Computed values of density, mean nearest-neighbour distance and density of states near the Fermi level across crystals that contain scandium

The table below lists the density, mean nearest-neighbour distance and density of states near the Fermi level of 8 crystals that contain scandium, calculated with PW91 in Quantum ESPRESSO. The mean atomic mass listed in the table is not a result of the calculations but follows directly from the chemical formula.

| crystal | density (g/cm³) | mean nearest-neighbour distance (Å) | mean atomic mass (u) | DOS within 0.2 eV of the Fermi level (states/eV per atom) |
|---|---|---|---|---|
| ScBi (rock salt) | 7.724 | 3.011 | 127.0 | 0.2 |
| ScAs (rock salt) | 4.833 | 2.741 | 59.9 | 0.1 |
| ScAg (CsCl type) | 6.285 | 2.971 | 76.4 | 0.8 |
| ScN (rock salt) | 4.271 | 2.255 | 29.5 | 0.0 |
| ScP (rock salt) | 3.367 | 2.655 | 38.0 | 0.1 |
| ScSb (rock salt) | 5.450 | 2.939 | 83.4 | 0.2 |
| ScS (rock salt) | 3.609 | 2.607 | 38.5 | 0.5 |
| ScRu (CsCl type) | 7.342 | 2.779 | 73.0 | 0.9 |

A higher mean atomic mass mostly goes together with a larger mean nearest-neighbour distance in this table. The tendency does not hold for ScSb and ScAg: with 83.4 u the mean atomic mass of ScSb is higher than the 76.4 u of ScAg, while the mean nearest-neighbour distance of ScSb, 2.939 Å, is smaller than that of ScAg, 2.971 Å. Descending one group of the periodic table gives the series ScN 2.255 Å, ScP 2.655 Å, ScAs 2.741 Å, ScSb 2.939 Å, ScBi 3.011 Å. The mean nearest-neighbour distance increases steadily along it.